Comparing crystals of space group P2_13 that contain silicon by lattice parameter a and heat capacity at 300 K

Here are 7 crystals of space group P2_13 that contain silicon with their lattice parameter a and heat capacity at 300 K. Every value comes from a PET-OMAD-S calculation run in UPET.

```
crystal,a (Å),isobaric heat capacity at 300 K (J/(K·mol of atoms))
CoSi,4.385,21.50
ReSi,4.759,22.29
OsSi,4.743,21.85
RuSi,4.688,21.94
TcSi,4.728,22.05
PdSi,4.810,24.06
FeSi,4.402,21.20
```

Look down the table and a trend appears: crystals whose heat capacity at 300 K is higher usually have a lattice parameter a that is larger. Not every crystal fits. CoSi has a heat capacity at 300 K of 21.50 J/(K·mol of atoms) and FeSi one of 21.20 J/(K·mol of atoms), so the heat capacity at 300 K of CoSi is higher. Yet the lattice parameter a of CoSi is smaller: 4.385 Å against 4.402 Å. No crystal in the table exceeds the lattice parameter a of PdSi, at 4.810 Å, and none falls below that of CoSi, at 4.385 Å.